For 8 crystals of space group P3m1, the elastic constant C44 and density of states near the Fermi level were calculated with PBE in VASP and collected in the table below.

```
crystal  C44 (GPa)  DOS within 0.2 eV of the Fermi level (states/eV per atom)
TiAlIr          39                                                       1.05
AlWN2           74                                                       0.68
TiWN           118                                                       0.43
TaVC            95                                                       0.38
InAgAu3          8                                                       0.33
TaNbAsP        181                                                       0.19
Ga2CO           60                                                       0.13
In2BAs3         27                                                       0.07
```

In these data, the elastic constant C44 did not follow the density of states near the Fermi level in any recognisable way. The elastic constant C44 ranged from 8 GPa for InAgAu3 to 181 GPa for TaNbAsP.